On the estimated Vickers hardness and Debye temperature of crystals that contain germanium

For 9 crystals that contain germanium, the table gives the estimated Vickers hardness and Debye temperature as calculated with PBEsol in the unnamed plane-wave code.

```
crystal     structure  estimated Vickers hardness (GPa)  elastic Debye temperature (K)
SiGe4SnN8         R3m                             24.46                            765
SiGe4Sn3C8       Fmm2                             18.57                            626
Si4GeSnN8          Pm                             12.36                            647
SiGe4SnN8          Pm                             10.36                            520
Si6GeSn            Cm                              7.98                            464
Si5Ge6Sn           C2                              7.80                            405
SiGe7           P-43m                              7.66                            373
Ge11Sn           P3m1                              6.15                            317
SiGe2Sn          Pmm2                              6.08                            325
```

As a tendency, the Debye temperature is higher in those crystals whose estimated Vickers hardness is higher. The tendency does not hold for SiGe4Sn3C8 and Si4GeSnN8. Although SiGe4Sn3C8 has a higher estimated Vickers hardness (18.57 GPa, compared with 12.36 GPa), its Debye temperature is lower: 626 K against 647 K. No crystal here exceeds SiGe4SnN8 (R3m) in Debye temperature, and none falls below Ge11Sn.